# Heat capacity at 300 K, mean nearest-neighbour distance and entropy at 298 K for a set of crystals of two elements

For 12 crystals of two elements, the heat capacity at 300 K, mean nearest-neighbour distance and entropy at 298 K were calculated in VASP 6.6.1 at the PBEsol level and are listed below.

```
crystal	structure	isobaric heat capacity at 300 K (J/(K·mol of atoms))	mean nearest-neighbour distance (Å)	entropy at 298 K (J/(K·mol of atoms))
CaPb	P4/mmm	25.67	3.383	47.2
K3As	P6_3/mmc	25.54	3.342	49.0
K2S	antifluorite	24.91	3.180	39.5
Na3As	P6_3/mmc	24.83	2.935	39.6
SrGe2	CdI2 type	24.36	2.755	38.7
LiI	zinc blende	23.41	2.742	41.1
ScSe	rock salt	24.60	2.701	34.8
Si2Ge	P3m1	21.06	2.373	23.7
OsP4	P2_1/c	20.21	2.214	19.2
Ge2C	I4_1/amd	20.19	2.044	23.2
MgO	wurtzite	18.28	1.974	15.1
NiH	rock salt	17.08	1.835	16.6
```

Of all entries, CaPb has the largest mean nearest-neighbour distance at 3.383 Å, while NiH has the smallest at 1.835 Å. As a general tendency, a higher heat capacity at 300 K goes with a larger mean nearest-neighbour distance in this table. One exception: ScSe has the higher heat capacity at 300 K (24.60 J/(K·mol of atoms) against 24.36 J/(K·mol of atoms) for SrGe2), yet its mean nearest-neighbour distance (2.701 Å) is smaller than that of SrGe2 (2.755 Å).